### Maximum shift of a host atom and outward shift of the neighbours of selenium vacancies

The values in this table are calculated maximum shift of a host atom and outward shift of the neighbours for 13 selenium vacancies, obtained with PET-OMAD-S as implemented in UPET.

| crystal | crystal structure | defect | max. shift of a host atom (Å) | mean outward shift of neighbours (Å) |
|---|---|---|---|---|
| TiSe | Pnma | Se vacancy, cell of 31 atoms | 0.077 | -0.024 |
| SnPb2Se3 | P2/m | Se vacancy (site 4 of 4), cell of 23 atoms | 0.116 | -0.105 |
| Pb2SeS | R-3m | Se vacancy, cell of 27 atoms | 0.150 | -0.137 |
| Sb4Te3Se3 | Cm | Se vacancy (site 3 of 3), cell of 29 atoms | 0.209 | -0.049 |
| Nb2Se3 | P2_1/m | Se vacancy (5-fold site), cell of 29 atoms | 0.239 | 0.129 |
| Pb4TeSeS2 | C2/m | Se vacancy, cell of 31 atoms | 0.257 | -0.032 |
| SnPbSe2 | Cm | Se vacancy (site 4 of 6), cell of 23 atoms | 0.261 | -0.114 |
| Mg4ZnSe5 | I4/m | Se vacancy (next to 4 Mg and 2 Zn), cell of 29 atoms | 0.306 | 0.263 |
| NbSe2 | – | Se vacancy, sheet, cell of 35 atoms | 0.435 | 0.200 |
| As4Se3S3 | – | Se vacancy (site 3 of 3), sheet, cell of 29 atoms | 0.489 | -0.129 |
| Ga2Cu2Se3S | C2 | Se vacancy (site 1 of 2), cell of 31 atoms | 0.601 | 0.020 |
| Cd7HgTe2Se6 | Amm2 | Se vacancy (site 4 of 4), cell of 31 atoms | 0.728 | -0.291 |
| GeSe | R3m | Se vacancy, cell of 31 atoms | 1.003 | -0.247 |

Sorting the crystals by maximum shift of a host atom reveals no clear pattern in the outward shift of the neighbours. Of all entries, the Se vacancy in GeSe has the largest maximum shift of a host atom (1.003 Å) and the Se vacancy in TiSe the smallest (0.077 Å).